Every value in the table below is a calculated one: VASP 6.6.1 was used with LAK to obtain the electron affinity, minimum direct gap and ionisation energy of 17 films with (110) faces. Before these calculations, the structures had been relaxed with another method, r2SCAN.

| crystal | crystal structure | film | electron affinity (eV) | minimum direct gap (eV) | ionisation energy (eV) |
|---|---|---|---|---|---|
| Cs2PtBr6(110) | Fm-3m | 15.0 Å | 5.02 | 1.722 | 6.74 |
| BeSiAs2(110) | I-42d | 3.8 Å | 4.24 | 1.774 | 5.88 |
| CaC2(110) | I4/mmm | 8.1 Å | 3.13 | 2.510 | 5.23 |
| BAs(110) | zinc blende | 16.9 Å | 4.61 | 1.967 | 5.35 |
| InAs(110) | zinc blende | 8.6 Å | 3.89 | 1.316 | 5.21 |
| AlN(110) | rock salt | 21.5 Å | 2.97 | 1.764 | 4.72 |
| ScNiSb(110) | half-Heusler | 12.8 Å | 3.69 | 0.234 | 3.90 |
| HfSnS4(110) | Imma | 10.3 Å | 4.93 | 1.618 | 6.54 |
| InSb(110) | zinc blende | 13.8 Å | 3.82 | 0.879 | 4.70 |
| NbN(110) | I4_1md | 7.1 Å | 2.60 | 0.216 | 2.81 |
| ZnS(110) | zinc blende | 11.6 Å | 3.21 | 3.251 | 6.46 |
| GaAs(110) | zinc blende | 12.1 Å | 3.83 | 1.665 | 5.23 |
| Li4HN(110) | I4_1/a | 3.4 Å | 1.59 | 1.272 | 2.86 |
| SrCaTe2(110) | P4/mmm | 16.2 Å | 2.49 | 2.301 | 4.79 |
| Ca2AuBi(110) | Heusler | 10.6 Å | 3.14 | 0.429 | 3.38 |
| TiO2(110) | I4_1/amd | 5.3 Å | 4.25 | 3.358 | 7.61 |
| TiCoBi(110) | half-Heusler | 8.4 Å | 3.85 | 0.444 | 4.26 |

- The minimum direct gap ranges from 0.216 eV for NbN(110) up to 3.358 eV for TiO2(110).
- A larger minimum direct gap and a higher ionisation energy tend to go together in these crystals, even if not every crystal fits the pattern.
- Not every pair follows this pattern. Compare SrCaTe2(110) and HfSnS4(110): SrCaTe2(110) has the larger minimum direct gap, 2.301 eV to 1.618 eV, and still its ionisation energy, 4.79 eV, is lower than the 6.54 eV of HfSnS4(110).
- Comparing CaC2(110) with Cs2PtBr6(110) gives another counterexample. The minimum direct gap of CaC2(110), at 2.510 eV, is larger than the 1.722 eV of Cs2PtBr6(110), whereas its ionisation energy, at 5.23 eV, is lower than the 6.74 eV found for Cs2PtBr6(110).